# Crystals of space group R-3m compared by mean nearest-neighbour distance, density and minimum direct gap

This table holds mean nearest-neighbour distance, density and minimum direct gap for 9 crystals of space group R-3m. The values come from PBEsol calculations in Quantum ESPRESSO. The column for mean atomic mass is derived from the formula alone.

\begin{tabular}{lrrrr}
\hline
crystal & mean nearest-neighbour distance (Å) & density (g/cm³) & minimum direct gap (eV) & mean atomic mass (u) \\
\hline
In2BrCl & 3.1589 & 4.435 & 0.87 & 86.25 \\
TlBiS2 & 2.9053 & 7.580 & 0.16 & 119.37 \\
CaSnS2 & 2.8432 & 3.945 & 1.12 & 55.73 \\
Cs4HfSnCl12 & 2.7172 & 3.764 & 2.92 & 69.68 \\
LiScS2 & 2.5709 & 2.791 & 2.37 & 29.00 \\
ZrRuN2 & 2.1726 & 8.851 & 0.71 & 55.08 \\
Sc2AlGa2N5 & 2.1284 & 5.477 & 1.80 & 32.64 \\
NaScF4 & 2.1218 & 3.281 & 6.35 & 23.99 \\
YSb5O12 & 2.0196 & 6.039 & 3.33 & 49.43 \\
\hline
\end{tabular}

In2BrCl has the largest mean nearest-neighbour distance in the table (3.1589 Å), and YSb5O12 has the smallest (2.0196 Å). The mean atomic mass tends to be higher where the mean nearest-neighbour distance is larger. Compare LiScS2 and YSb5O12: the mean nearest-neighbour distance is 2.5709 Å against 2.0196 Å, the mean atomic mass 29.00 u against 49.43 u, so LiScS2 combines a larger mean nearest-neighbour distance with a mean atomic mass that is lower.